Results for crystals that contain sodium: effective hole mass, minimum optical phonon frequency and maximum zone-centre phonon frequency without LO shift

For 13 crystals that contain sodium, the table gives the effective hole mass, minimum optical phonon frequency and maximum zone-centre phonon frequency without LO shift as calculated with r2SCAN in the unnamed code.

\begin{tabular}{lrrrr}
\hline
crystal & structure & hole mass (mₑ) & min. optical phonon at Γ (cm⁻¹) & max. phonon at Γ, no LO shift (cm⁻¹) \\
\hline
Na3Y3Se5S & Cm & 0.51 & 86.24 & 244 \\
NaScZn4P4 & P2/m & 0.23 & 83.57 & 343 \\
Na3NbSe4 & I-43m & 0.68 & 61.45 & 301 \\
NaTaO2 & P6\_3/mmc & 0.67 & 60.19 & 675 \\
Na3Sb & P6\_3/mmc & 0.35 & 47.46 & 203 \\
Na4MgTe2Cl2 & I4/mmm & 0.55 & 45.80 & 299 \\
NaCdAgSiS4 & I-4 & 1.26 & 42.32 & 517 \\
NaInTe2 & I4/mcm & 0.52 & 34.74 & 191 \\
Na2MoO4 & Cmcm & 2.14 & 34.43 & 927 \\
NaAgTe & P4/nmm & 0.29 & 30.11 & 142 \\
Na3CrI6 & P-31c & 0.85 & 20.16 & 224 \\
NaCuTe & P4/nmm & 0.35 & -29.34 & 166 \\
Na5LiS6 & Amm2 & 0.97 & -35.59 & 473 \\
\hline
\end{tabular}

The effective hole mass of Na2MoO4, 2.14 mₑ, is the largest in the table, and that of NaScZn4P4, 0.23 mₑ, is the smallest. Where the effective hole mass is larger, the maximum zone-centre phonon frequency without LO shift is mostly higher too. The tendency does not hold for NaInTe2 and NaScZn4P4: the effective hole mass of NaInTe2 is larger (0.52 mₑ against 0.23 mₑ), but its maximum zone-centre phonon frequency without LO shift, 191 cm⁻¹, is lower than that of NaScZn4P4, 343 cm⁻¹. The effective hole mass hardly separates Na3NbSe4 from NaTaO2, at 0.68 mₑ and 0.67 mₑ, while the maximum zone-centre phonon frequency without LO shift does, at 301 cm⁻¹ and 675 cm⁻¹. The table reports imaginary frequencies with a negative sign. Any such mode means that the structure, as given, is not stable.